Below are the electron affinity, minimum direct gap and ionisation energy of 18 films with (11-20) faces. All values were calculated with r2SCAN in VASP. All structures had first been relaxed with LDA.

```
crystal,crystal structure,film,electron affinity (eV),minimum direct gap (eV),ionisation energy (eV)
AlGa4As3P2(11-20),R3m,7.8 Å,4.09,1.82,5.4
B3SbAsP(11-20),P3m1,6.8 Å,4.73,0.79,5.3
NaSnP(11-20),P6_3mc,3.8 Å,3.07,0.87,3.9
SrAgAs(11-20),P6_3/mmc,4.4 Å,2.97,0.88,3.9
ZnCdPF(11-20),P-6m2,8.1 Å,3.81,1.76,5.3
Hg2TeSe(11-20),P3m1,8.8 Å,4.27,1.08,5.3
LiZnSb(11-20),P6_3mc,8.7 Å,3.25,1.13,4.1
NaLuS2(11-20),R-3m,7.6 Å,2.34,2.98,5.3
Mg2SeS(11-20),R3m,14.2 Å,2.89,3.62,6.5
LiBSe2(11-20),P3m1,8.8 Å,3.06,1.60,4.6
MgZn3CdS5(11-20),R3m,3.8 Å,3.22,3.06,6.3
InSb(11-20),wurtzite,11.4 Å,3.73,1.25,4.9
MgZnSe2(11-20),R3m,8.1 Å,3.25,2.96,6.2
AlGaSbAs(11-20),P3m1,8.3 Å,3.95,1.63,5.2
GaInN2(11-20),–,"8 Å, In at the surface",4.37,1.12,5.5
Ga2In2As3P(11-20),R3m,10.2 Å,4.11,1.34,5.2
Al2AsP(11-20),P3m1,3.9 Å,3.65,2.60,6.1
LiNbO3(11-20),R3c,10.1 Å,3.73,3.53,7.3
```

On the whole, the minimum direct gap rose with the ionisation energy, though not in every case. This did not hold for B3SbAsP(11-20) and LiBSe2(11-20). B3SbAsP(11-20) had a higher ionisation energy (5.3 eV, against 4.6 eV for LiBSe2(11-20)), and yet its minimum direct gap was smaller: 0.79 eV against 1.60 eV. For the crystals that contain sulfur, 3 in all, the mean minimum direct gap came to 3.22 eV. The others averaged 1.62 eV.